This table holds Young's modulus, band gap and elastic constant C12 for 8 crystals that contain phosphorus. The values come from PBE calculations run in VASP.

```
crystal	structure	Young's modulus (GPa)	band gap (eV)	C12 (GPa)
AgPO3	Fd-3m	220.08	0.256	155
ReMoP2	P-3m1	321.49	0.000	149
InBPN	R3m	183.59	0.000	62
Al2GaInP4	R3m	107.60	1.233	46
Ga3AsP2	P3m1	116.19	0.940	39
Mg4PCl5	P-62m	33.05	2.648	35
LaP	rock salt	111.37	0.000	28
Li3LaSbP	P3m1	80.45	0.348	19
```

The Young's modulus and the band gap tend to move in opposite directions: a higher Young's modulus usually comes with a smaller band gap. The tendency does not hold for AgPO3 and LaP. The Young's modulus of AgPO3 is higher, at 220.08 GPa against 111.37 GPa, but its band gap is larger: 0.256 eV against 0.000 eV.